# Densities of states near the Fermi level of crystals that contain tellurium

In this example, 13 crystals that contain tellurium are compared. Their densities of states near the Fermi level were calculated with vdW-DF-cx, using SIESTA. A different method, PBE+D3(BJ), had been used to relax the crystal structures before these calculations were made. The mean atomic mass in the table is not a result of the calculations. It follows directly from the formula.

| crystal | structure | mean atomic mass (u) | DOS within 0.2 eV of the Fermi level (states/eV per atom) |
|---|---|---|---|
| NbWTe2Se2 | P3m1 | 115 | 0.58 |
| TiPtTe4 | P2/m | 126 | 0.57 |
| PtTe2 | CdI2 type | 150 | 0.43 |
| Ge2TeSeS2 | P3m1 | 69 | 0.41 |
| Ti2TeSeS2 | P3m1 | 61 | 0.37 |
| Ga2BiSbTe6 | Pm | 124 | 0.36 |
| GaSbTeSe2 | Cm | 95 | 0.31 |
| HfTe2 | CdI2 type | 145 | 0.28 |
| CaTe3N | R-3 | 87 | 0.25 |
| YTe3 | Cmcm | 118 | 0.24 |
| Zr2TeSeS2 | P3m1 | 76 | 0.19 |
| Hf3Te3Se2S | Cm | 123 | 0.19 |
| ZrHf2Te2Se4 | C2/m | 113 | 0.16 |

If the mean atomic mass and the density of states near the Fermi level of the crystals are compared, no clear pattern is found. A mean density of states near the Fermi level of 0.21 states/eV per atom is found for the 3 crystals that contain hafnium, and one of 0.37 states/eV per atom for all the others.